### Calculated defect formation energy, outward shift of the neighbours and maximum shift of a host atom for cadmium vacancies

Here we have 10 cadmium vacancies, and the table gives their defect formation energy, outward shift of the neighbours and maximum shift of a host atom as we calculate them with PBEsol in the unnamed plane-wave code.

| crystal | crystal structure | defect | defect formation energy (eV) | mean outward shift of neighbours (Å) | max. shift of a host atom (Å) |
|---|---|---|---|---|---|
| Zn2CdO3 | Cmc2_1 | Cd vacancy, cell of 23 atoms | 4.520 | 0.11 | 0.366 |
| MgZn2CdS4 | P3m1 | Cd vacancy, +1.5% biaxial strain in the (0001) plane, cell of 31 atoms | 3.872 | -0.13 | 0.170 |
| MgZnCd2Te3Se | P1 | Cd vacancy (site 1 of 2), cell of 31 atoms | 2.737 | -0.21 | 0.289 |
| ZnCd3S4 | P-42m | Cd vacancy (site 2 of 2), −0.5% biaxial strain in the (001) plane, cell of 31 atoms | 3.912 | -0.14 | 0.165 |
| Zn2Cd2HgS5 | R3m | Cd vacancy (site 2 of 2), cell of 29 atoms | 3.467 | -0.18 | 0.223 |
| Cd2Sn2Sb3P | C2 | Cd vacancy, cell of 31 atoms | 1.512 | -0.41 | 0.530 |
| Cd3Hg2S5 | R3m | Cd vacancy (site 3 of 3), cell of 29 atoms | 3.671 | -0.13 | 0.231 |
| Ga2CdSe4 | I-4 | Cd vacancy, +3% biaxial strain in the (001) plane, cell of 34 atoms | 3.188 | -0.26 | 0.306 |
| Cd2TeSe | C222 | Cd vacancy, −3.6% biaxial strain in the (110) plane, cell of 31 atoms | 2.435 | -0.32 | 0.436 |
| HfCdO3 | R3c | Cd vacancy, cell of 69 atoms | 4.998 | 0.17 | 0.182 |

When the outward shift of the neighbours goes up, the defect formation energy mostly goes up with it. The Cd vacancy in Cd3Hg2S5 breaks this: its outward shift of the neighbours is -0.13 Å against -0.14 Å for the Cd vacancy in ZnCd3S4, so it has the larger outward shift of the neighbours, yet its defect formation energy of 3.671 eV is lower than the 3.912 eV of the Cd vacancy in ZnCd3S4. If we split the table, the 3 crystals that contain selenium average 2.787 eV in defect formation energy, while the rest average 3.707 eV.

We treat all defects as neutral, and we take their energies for atoms exchanged with the pure elements.